Maximum gap near the Fermi level, distance to the site's neighbours and change in volume per atom of point defects in crystals that contain zinc

21 point defects in crystals that contain zinc. Columns: maximum gap near the Fermi level, distance to the site's neighbours and change in volume per atom. Values calculated with HSE06, run in the unnamed code.

```
crystal       crystal structure                      defect  max. gap near the Fermi level (eV)  mean distance to neighbours (Å)  change in volume (%)
ZnGeP2                    I-42d  Ga-doped, cell of 40 atoms                               1.883                            2.379                   0.2
Mg2Zn2Hg3Te7                 Cm                    4.76% Sb                               1.077                            2.717                  −0.2
Zn2Sn2Sb3As                  C2  In-doped, cell of 32 atoms                               0.347                            2.770                  −0.2
ZnS                    wurtzite                    5.56% Te                               3.046                            2.575                   2.2
ZnAg2SiO4                    Pc  Hg-doped, cell of 32 atoms                               1.891                            2.211                   2.6
ZnSnO3                      R-3                    12.5% Ta                               3.291                            2.002                   1.1
KZn2BBr2O3                  R32  Cd-doped, cell of 63 atoms                               5.045                            2.168                   1.1
ZnTe                     P6_422                     3.7% Hg                               1.175                            2.833                   0.7
ZnSiO3                      R-3                    7.14% Sn                               5.561                            2.010                   2.2
InGaZnO4                    R3m  Co-doped, cell of 28 atoms                               3.278                            1.982                  −3.6
ZnO                         R3m                     6.25% N                               1.895                            1.953                   0.0
Zn2PN3                   Cmc2_1                    12.5% Sb                               3.594                            1.947                   2.8
HgZnTe2                   I-42d  Bi-doped, cell of 32 atoms                               0.531                            2.778                   0.4
ZnCN2                     I-42d  As-doped, cell of 32 atoms                               3.822                            1.802                   5.1
Cu2ZnSnS4                 I-42m   W-doped, cell of 40 atoms                               0.959                            2.310                  −0.8
TiZnO3                      R3c  As-doped, cell of 40 atoms                               1.545                            2.417                   5.7
ZnAg2SnS4                 I-42m  Te-doped, cell of 32 atoms                               0.983                            2.724                   2.1
ZnSe                   wurtzite  Ge-doped, cell of 36 atoms                               1.442                            2.687                   1.9
ZnGeO3                      R3c  Cd-doped, cell of 40 atoms                               3.563                            2.107                   1.3
ZnAl2O4                  spinel                      25% Se                               3.320                            2.144                   3.7
Zn2BiSbO6                   R-3  Se-doped, cell of 30 atoms                               3.668                            2.609                   8.4
```

Crystals with a larger distance to the site's neighbours mostly have a smaller maximum gap near the Fermi level. Se-doped Zn2BiSbO6 and ZnO with 6.25% N go against the trend. Distance to the site's neighbours: 2.609 Å and 1.953 Å. Maximum gap near the Fermi level: 3.668 eV and 1.895 eV, so the maximum gap near the Fermi level of Se-doped Zn2BiSbO6 is larger. The largest maximum gap near the Fermi level belongs to ZnSiO3 with 7.14% Sn (5.561 eV) and the smallest to In-doped Zn2Sn2Sb3As (0.347 eV). 3 crystals contain tellurium. Their mean maximum gap near the Fermi level is 0.928 eV, against 2.730 eV for the rest. Similar distance to the site's neighbours, different maximum gap near the Fermi level: ZnSnO3 with 12.5% Ta (2.002 Å, 3.291 eV) and ZnSiO3 with 7.14% Sn (2.010 Å, 5.561 eV).